## Computed elastic constant C11 and mean nearest-neighbour distance for a set of crystals that contain antimony

The table below lists the elastic constant C11 and mean nearest-neighbour distance of 18 crystals that contain antimony, all calculated with SevenNet-0 in SevenNet.

| crystal | C11 (GPa) | mean nearest-neighbour distance (Å) |
|---|---|---|
| PbSb2O6 (P-31m) | 196.0 | 2.09 |
| Hf2Sb2O7 (Fd-3m) | 268.1 | 2.14 |
| Fe4SbP (P4mm) | 149.0 | 2.34 |
| Ni3Si5Sb (P3m1) | 139.9 | 2.34 |
| Ga5SbP4 (I-4m2) | 102.9 | 2.41 |
| Al2Ga4Sb3P3 (P-4m2) | 86.6 | 2.47 |
| Ga5SbAs4 (R3m) | 84.4 | 2.50 |
| Al2GaBSb4 (P3m1) | 61.4 | 2.54 |
| KCo2SbAs (I4mm) | 71.2 | 2.55 |
| CuSbS2 (R-3m) | 21.3 | 2.63 |
| ScNiSb (half-Heusler) | 141.4 | 2.65 |
| BaZrNi2Sb2 (R3m) | 97.9 | 2.69 |
| AlSb (wurtzite) | 74.1 | 2.70 |
| In3Sb2P (I-4m2) | 55.0 | 2.74 |
| CaIn2SbP (P6_3mc) | 62.4 | 2.83 |
| V3Sb7 (Im-3m) | 96.1 | 2.83 |
| HfZnSb (half-Heusler) | 52.4 | 2.88 |
| Ba4Sb3 (I-43d) | 41.9 | 3.50 |

Across the table, elastic constants C11 run from 21.3 GPa for CuSbS2 to 268.1 GPa for Hf2Sb2O7. In most rows, elastic constant C11 and mean nearest-neighbour distance pull in opposite directions: a higher elastic constant C11 usually comes with a smaller mean nearest-neighbour distance. One pair that goes against it is V3Sb7 and Al2GaBSb4. Although V3Sb7 has the higher elastic constant C11, 96.1 GPa compared with 61.4 GPa, its mean nearest-neighbour distance of 2.83 Å is larger than the 2.54 Å of Al2GaBSb4. ScNiSb and Al2Ga4Sb3P3 likewise do not follow the rule. The elastic constant C11 of ScNiSb is 141.4 GPa and thus higher than that of Al2Ga4Sb3P3 at 86.6 GPa, whereas the mean nearest-neighbour distance of ScNiSb, 2.65 Å, is larger than that of Al2Ga4Sb3P3, 2.47 Å.